Table of density, formation energy and maximum atomic spin moment for crystals of three elements

This table gives calculated density, formation energy and maximum atomic spin moment for 8 crystals of three elements. The method is PBEsol, and the program is VASP.

```
crystal   structure  density (g/cm³)  formation energy (eV/atom)  max. spin moment of an atom (μB)
ScCoO3         P4mm             4.65                      −1.970                             1.474
Al3FePt4       P3m1            13.27                      −0.535                             2.378
NbVSe5           Cm             4.77                      −0.328                             0.821
AlCoRu         Cmcm             8.28                      −0.170                             1.504
Fe2CoPt        Cmmm            12.40                      −0.044                             2.624
Al2CoCu7         Pm             7.77                      −0.002                             0.856
Fe2NiRu        P2/m             9.85                       0.127                             2.293
FeAuTe2          Cm             7.84                       0.164                             2.731
```

Crystals with a larger maximum atomic spin moment mostly have a higher density as well. The tendency does not hold for FeAuTe2 and Al3FePt4. The maximum atomic spin moment of FeAuTe2 is larger (2.731 μB against 2.378 μB), but its density is lower (7.84 g/cm³ against 13.27 g/cm³). Of all entries, Al3FePt4 shows the highest density and ScCoO3 the lowest density.